This entry records surface energy and mean nearest-neighbour distance of 9 films with (11-20) faces. The values were calculated with SevenNet-l3i5, using SevenNet 0.13.0.

```
crystal,crystal structure,film,surface energy (J/m²),mean nearest-neighbour distance (Å)
Re(11-20),hcp,11.0 Å,2.8,2.66
BN(11-20),wurtzite,8.9 Å,2.0,1.51
MgZnO2(11-20),R3m,8.1 Å,1.1,1.94
HfSe(11-20),WC type,8.7 Å,1.1,2.71
MgIn2N2(11-20),R-3m,5.0 Å,1.0,2.12
Si2GeC(11-20),R3m,10.0 Å,0.6,2.03
KNaF2(11-20),R-3m,7.0 Å,0.4,2.33
KGdSeO(11-20),R3m,7.7 Å,0.3,2.46
Mg3SeO2(11-20),P-3m1,9.9 Å,0.2,2.13
```

Across these crystals, the surface energy showed no clear dependence on the mean nearest-neighbour distance. At the top of the range in surface energy stood Re(11-20) with 2.8 J/m², and at the bottom Mg3SeO2(11-20) with 0.2 J/m². Averaged over the 3 crystals that contain selenium, the surface energy was 0.5 J/m². For the rest it was 1.3 J/m².